## Crystals that contain germanium: band gap, minimum optical phonon frequency and maximum zone-centre phonon frequency without LO shift

This table covers 14 crystals that contain germanium. Their band gap, minimum optical phonon frequency and maximum zone-centre phonon frequency without LO shift were calculated with PBEsol using VASP 6.6.1.

| crystal | band gap (eV) | min. optical phonon at Γ (cm⁻¹) | max. phonon at Γ, no LO shift (cm⁻¹) |
|---|---|---|---|
| Tl2CdGeTe4 (I-42m) | 0.00 | -36.8 | 210 |
| Pt2Ge3 (P-3m1) | 0.00 | 25.9 | 201 |
| K2GeSnO4 (C2) | 2.45 | 43.5 | 690 |
| HfSiGe2O8 (Cmmm) | 2.26 | 61.1 | 853 |
| Si3Ge (Imm2) | 0.26 | 76.5 | 488 |
| CdGeCS (Pmm2) | 0.00 | 92.5 | 710 |
| SiGeSn2O8 (I-4) | 1.59 | 97.8 | 847 |
| Sc2SiGeO7 (Cm) | 4.47 | 110.7 | 1072 |
| CaRu2Ge2 (I4/mmm) | 0.00 | 115.8 | 287 |
| Si3Ge2SnN8 (C2) | 2.29 | 128.5 | 940 |
| Na2GeO3 (Cmc2_1) | 3.04 | 131.3 | 774 |
| Ge2SiN4 (spinel) | 1.65 | 142.9 | 856 |
| MgGeN2 (R3m) | 0.20 | 151.0 | 820 |
| Ni2AgGe (Heusler) | 0.00 | 156.9 | 226 |

Split by whether they contain oxygen, the crystals give mean band gaps of 2.76 eV for the 5 that do and 0.49 eV for the others. The maximum zone-centre phonon frequency without LO shift and the band gap mostly rise together in this table. SiGeSn2O8 runs against this tendency: its maximum zone-centre phonon frequency without LO shift of 847 cm⁻¹ is higher than that of K2GeSnO4 (690 cm⁻¹), yet its band gap, 1.59 eV, is smaller than the 2.45 eV of K2GeSnO4. A further exception is Ge2SiN4: its maximum zone-centre phonon frequency without LO shift of 856 cm⁻¹ is higher than the 774 cm⁻¹ of Na2GeO3, yet its band gap of 1.65 eV is smaller than that of Na2GeO3 (3.04 eV).

Measured band gaps are usually larger than those calculated with PBEsol. By convention, imaginary phonon frequencies are listed in the table as negative numbers. Any such value indicates that the structure is unstable in this form.